## Calculated minimum direct gap, minimum optical phonon frequency, static permittivity and refractive index of crystals that contain calcium

The table lists minimum direct gap, minimum optical phonon frequency, static permittivity and refractive index for 12 crystals that contain calcium, all calculated with PBEsol in VASP.

```
crystal       structure  minimum direct gap (eV)  min. optical phonon at Γ (cm⁻¹)  static relative permittivity  long-wavelength refractive index
Ca2AsI             P3m1                    2.056                             55.6                           9.6                               2.4
Na3CaYSe4         P-43m                    2.667                             40.8                           7.6                               2.1
CaSnB2O6            R-3                    4.244                            164.0                           9.1                               1.8
Ca2TiSnO6          I4/m                    3.153                           −145.8                          52.6                               2.2
Ca2SiGeO6         Fm-3m                    2.096                           −191.5                          28.7                               2.0
CaHF       half-Heusler                    4.941                            262.5                           8.6                               1.7
Ba2CaMoO6         Fm-3m                    2.176                            −81.7                          40.2                               2.2
CaHfF6            Fm-3m                    7.540                             23.1                           5.3                               1.4
CaAlPO           P6_3mc                    2.924                             96.6                          11.8                               2.5
CaTeO4           I4_1/a                    2.040                             89.2                          16.6                               2.0
CaClF            P4/nmm                    5.517                            140.5                          10.5                               1.8
CaMgAsI            Pmm2                    1.314                             32.8                          10.0                               2.3
```

With 2.5, CaAlPO has the highest refractive index in the table, while CaHfF6 has the lowest, 1.4. The refractive index and the minimum direct gap tend to move in opposite directions: a crystal whose refractive index is higher usually has a smaller minimum direct gap.

CaAlPO runs against this: its refractive index is higher than that of CaTeO4 (2.5 against 2.0), yet its minimum direct gap, 2.924 eV, is larger than the 2.040 eV of CaTeO4. The 3 crystals that contain fluorine have a mean refractive index of 1.6, the others one of 2.2. Where the table gives a phonon frequency below zero, that frequency is in fact imaginary, so the structure cannot be stable in this form.